This file holds minimum optical phonon frequency and mean nearest-neighbour distance for 10 crystals that contain cadmium. The values come from PBE calculations run in VASP.

| crystal | structure | min. optical phonon at Γ (cm⁻¹) | mean nearest-neighbour distance (Å) |
|---|---|---|---|
| AlInCdO4 | R3m | 69.61 | 2.018 |
| MgCdF4 | Cmmm | 63.35 | 2.061 |
| CdTiO3 | R-3 | 104.79 | 1.966 |
| Zn2CdS3 | Imm2 | 64.38 | 2.389 |
| CdPbF4 | R-3m | 58.16 | 2.408 |
| ZrCdSeC | P3m1 | 71.97 | 2.236 |
| HgCdSe2 | Pmn2_1 | 22.95 | 2.695 |
| CdHgTeS | R3m | 22.47 | 2.657 |
| MgCd2Se2S | P-3m1 | 42.86 | 2.766 |
| MgCd3 | P6_3/mmc | 51.50 | 3.131 |

MgCd3 has the largest mean nearest-neighbour distance in the table, 3.131 Å. CdTiO3 has the smallest mean nearest-neighbour distance, 1.966 Å. As a rule of thumb, a higher minimum optical phonon frequency comes with a smaller mean nearest-neighbour distance in this table. Some crystals do not follow it. Compare MgCd3 and CdHgTeS. MgCd3 has the higher minimum optical phonon frequency, 51.50 cm⁻¹ against 22.47 cm⁻¹. But its mean nearest-neighbour distance is larger, 3.131 Å against 2.657 Å.